# Calculated Poisson's ratio, volume per atom and bulk modulus of crystals that contain zinc

The table contains 10 crystals that contain zinc. For each crystal it shows the Poisson's ratio, volume per atom and bulk modulus, calculated with MACE-MPA-0 in MACE.

```
crystal        structure  Poisson's ratio  volume per atom (Å³)  bulk modulus (GPa)
ZrZnCu2Se4         I-42m             0.42                  23.9                  56
MgZn2SnO4             Pm             0.38                  14.1                  75
ZnSnSb2            I-42d             0.34                  32.2                  45
MgZnCd2Te2Se2         P1             0.33                  30.8                  40
Zn6Te2SeS3          Pmm2             0.31                  23.8                  54
Zn2TeSe             P3m1             0.31                  26.7                  49
ZrZnB2O6             R-3             0.31                  10.3                 136
ZnCo3C             Pm-3m             0.30                  10.4                 202
MnZnTe2             C2/m             0.29                  24.2                  50
SrZn2AsP            P3m1             0.28                  22.0                  62
```

The table shows a tendency for the bulk modulus to decrease as the volume per atom increases. Some crystals do not fit this tendency. Compare ZrZnCu2Se4 and Zn6Te2SeS3. ZrZnCu2Se4 has the larger volume per atom, 23.9 Å³ against 23.8 Å³. Its bulk modulus, however, is higher: 56 GPa against 54 GPa. ZnCo3C has the highest bulk modulus, 202 GPa. MgZnCd2Te2Se2 has the lowest, 40 GPa.